Density and mean nearest-neighbour distance in crystals of space group P2

For 9 crystals of space group P2, density and mean nearest-neighbour distance were calculated with SevenNet-l3i5+D3(BJ), using SevenNet. The table gives the results.

\begin{tabular}{lrr}
\hline
crystal & density (g/cm³) & mean nearest-neighbour distance (Å) \\
\hline
ScVCl8 & 2.58 & 2.29 \\
ScNbCl8 & 2.63 & 2.36 \\
ScTaCl8 & 3.18 & 2.34 \\
ZrSiO4 & 3.25 & 1.73 \\
ZrHfBr4Cl4 & 4.06 & 2.47 \\
SnSiO4 & 4.20 & 1.73 \\
VSbBr8 & 4.41 & 2.49 \\
ZrHfTiSnO8 & 5.76 & 2.01 \\
LuScTaNbO8 & 7.10 & 1.97 \\
\hline
\end{tabular}

Only one element changes in the series ScVCl8 2.29 Å, ScNbCl8 2.36 Å, ScTaCl8 2.34 Å. The mean nearest-neighbour distance does not move in one direction down the group. Here the mean nearest-neighbour distance varies without a clear connection to the density.